Point defects in crystals that contain sulfur: change in volume per atom, distance to the site's neighbours and maximum gap near the Fermi level

Below are PBE+D3(BJ) results for 10 point defects in crystals that contain sulfur. The calculations were run in the unnamed plane-wave code and give the change in volume per atom, distance to the site's neighbours and maximum gap near the Fermi level of each crystal.

| crystal | crystal structure | defect | change in volume (%) | mean distance to neighbours (Å) | max. gap near the Fermi level (eV) |
|---|---|---|---|---|---|
| WMoS4 | P-6m2 | 11.1% Sc, −0.5% biaxial strain in the (0001) plane | −0.8 | 2.47 | 0.8 |
| SnS2 | CdI2 type | 16.7% Ga, +1.6% biaxial strain in the (0001) plane | −5.7 | 2.51 | 0.7 |
| HfSnS4 | P-3m1 | 25% Sb | 1.3 | 2.60 | 0.4 |
| Mo3TeSeS4 | Cm | I-doped, cell of 45 atoms | 2.2 | 2.70 | 0.7 |
| SnSeS | P3m1 | Cl-doped, −1.2% biaxial strain in the (0001) plane, cell of 27 atoms | 1.0 | 2.78 | 0.7 |
| PtSnSeS3 | P3m1 | I-doped, −0.8% biaxial strain in the (0001) plane, cell of 24 atoms | 2.4 | 3.01 | 0.6 |
| W3Se2S4 | Cm | 12.5% Cl | 0.2 | 2.50 | 0.8 |
| SiSeS | Pban | Br-doped, cell of 48 atoms | 1.1 | 2.67 | 0.7 |
| HfS2 | CdI2 type | 5.56% Cl | −0.1 | 2.67 | 1.0 |
| WS2 | P6_3/mmc | Br-doped, +2.4% biaxial strain in the (0001) plane, cell of 24 atoms | 0.7 | 2.65 | 0.5 |

There is a tendency for distance to the site's neighbours and change in volume per atom to move in the same direction. Crystals with a larger distance to the site's neighbours mostly show a larger change in volume per atom. An example against the trend is HfS2 with 5.56% Cl. Its distance to the site's neighbours of 2.67 Å exceeds the 2.60 Å of HfSnS4 with 25% Sb. Its change in volume per atom of −0.1 % is nonetheless smaller than that of HfSnS4 with 25% Sb, which is 1.3 %.